**Distance to the site's neighbours and change in volume per atom of germanium-doped crystals**

Listed here are 10 germanium-doped crystals together with their distance to the site's neighbours and change in volume per atom. The values come from r2SCAN calculations run in VASP.

| crystal | crystal structure | defect | mean distance to neighbours (Å) | change in volume (%) |
|---|---|---|---|---|
| AlN | zinc blende | Ge-doped, cell of 32 atoms | 2.261 | 5.729 |
| Zr3Si3N8 | R3 | Ge-doped, cell of 28 atoms | 2.379 | 4.772 |
| Ti8C5 | R-3m | Ge-doped, cell of 26 atoms | 2.346 | 4.400 |
| Si3N4 | I-43d | Ge-doped, cell of 28 atoms | 1.841 | 1.426 |
| GaSb | wurtzite | Ge-doped, cell of 36 atoms | 2.705 | 1.084 |
| AlGa5As4P2 | Pmm2 | Ge-doped, cell of 24 atoms | 2.457 | 0.652 |
| Ga2AsP | P3m1 | Ge-doped, cell of 36 atoms | 2.426 | 0.640 |
| GaInTe2 | I4/mcm | Ge-doped, cell of 32 atoms | 2.703 | 0.134 |
| YAs | rock salt | Ge-doped, cell of 32 atoms | 2.910 | 0.111 |
| Al2Ru | I4/mmm | Ge-doped, cell of 48 atoms | 2.804 | 0.080 |

At 2.910 Å, the distance to the site's neighbours of Ge-doped YAs is the largest in the set. At the other end is Ge-doped Si3N4, with 1.841 Å. On the whole, the change in volume per atom and the distance to the site's neighbours move in opposite directions: a larger change in volume per atom mostly goes with a smaller distance to the site's neighbours.

For Ge-doped Zr3Si3N8 and Ge-doped Si3N4, the relation is reversed. The change in volume per atom of Ge-doped Zr3Si3N8 is larger (4.772 % against 1.426 %), but its distance to the site's neighbours is larger (2.379 Å against 1.841 Å). The same kind of exception appears for Ge-doped GaSb and Ge-doped Ga2AsP. Of the two, Ge-doped GaSb has the larger change in volume per atom, 1.084 % against 0.640 %, but its distance to the site's neighbours is larger: 2.705 Å against 2.426 Å for Ge-doped Ga2AsP. Taking only the 3 crystals that contain nitrogen, the distance to the site's neighbours averages 2.160 Å. The remaining crystals average 2.622 Å.